**Computed electron affinity and ionisation energy for films with (11-20) faces that contain nitrogen**

The data set covers 15 films with (11-20) faces that contain nitrogen. For each of them it gives the electron affinity and ionisation energy, calculated with PBEsol using VASP.

| crystal | crystal structure | film | electron affinity (eV) | ionisation energy (eV) |
|---|---|---|---|---|
| YAl2InN4(11-20) | R3m | 7.8 Å | 3.20 | 4.01 |
| AlGa2N3(11-20) | P3m1 | 9.5 Å | 3.88 | 5.76 |
| YAlInN3(11-20) | P3m1 | 6.5 Å | 3.87 | 3.95 |
| InAlN2(11-20) | R3m | 9.9 Å | 4.36 | 5.26 |
| Sc2Al5Ga3N10(11-20) | – | 8 Å, Sc at the surface | 2.08 | 4.40 |
| In5As3N2(11-20) | R3m | 4.0 Å | 3.87 | 5.26 |
| CdSiN2(11-20) | R3m | 4.7 Å | 4.67 | 5.21 |
| Sc5Al3B2N10(11-20) | – | 8 Å, B at the surface | 3.08 | 3.73 |
| GaBSbN(11-20) | P3m1 | 3.4 Å | 3.33 | 4.76 |
| Ca2IN(11-20) | R-3m | 3.8 Å | 1.95 | 3.39 |
| ScAlGaN3(11-20) | P3m1 | 9.7 Å | 2.65 | 4.61 |
| GaIn2N3(11-20) | P3m1 | 6.8 Å | 4.61 | 5.37 |
| YScInN3(11-20) | P3m1 | 6.6 Å | 2.94 | 3.84 |
| NaTaN2(11-20) | R-3m | 4.7 Å | 3.21 | 3.64 |
| Ca2HN(11-20) | P-3m1 | 10.4 Å | 1.57 | 2.54 |

On the whole, electron affinity follows ionisation energy: where the ionisation energy is higher, the electron affinity tends to be larger. Against this tendency, Sc2Al5Ga3N10(11-20) has a higher ionisation energy than NaTaN2(11-20) (4.40 eV against 3.64 eV) but a smaller electron affinity (2.08 eV against 3.21 eV).